The table summarizes PET-MAD-S 1.6 results from UPET for the surface energy and mean nearest-neighbour distance of 7 films with (11-20) faces.

| crystal | crystal structure | film | surface energy (J/m²) | mean nearest-neighbour distance (Å) |
|---|---|---|---|---|
| Hf4CN3(11-20) | R-3m | 4.8 Å | 3.29 | 2.2037 |
| ZnS(11-20) | wurtzite | 7.7 Å | 0.49 | 2.2686 |
| ScAl2P3(11-20) | P-6m2 | 7.3 Å | 0.85 | 2.4107 |
| GaSe(11-20) | NiAs type | 9.6 Å | 0.20 | 2.6381 |
| GeTe(11-20) | R3m | 10.4 Å | 0.42 | 2.7166 |
| Al2In3As5(11-20) | R3m | 8.4 Å | 0.62 | 2.5243 |
| TaMoCN(11-20) | P-6m2 | 5.8 Å | 2.61 | 2.0454 |

The mean nearest-neighbour distance and the surface energy tend to run counter to each other, with a larger mean nearest-neighbour distance generally accompanied by a lower surface energy. Not every crystal follows this pattern. Compare Hf4CN3(11-20) and TaMoCN(11-20), whose mean nearest-neighbour distance values are 2.2037 Å and 2.0454 Å, respectively. Although the mean nearest-neighbour distance of Hf4CN3(11-20) is larger, its surface energy (3.29 J/m²) is higher than that of TaMoCN(11-20) (2.61 J/m²). At one end of the range sits Hf4CN3(11-20), with a surface energy of 3.29 J/m². At the other end is GaSe(11-20), with 0.20 J/m².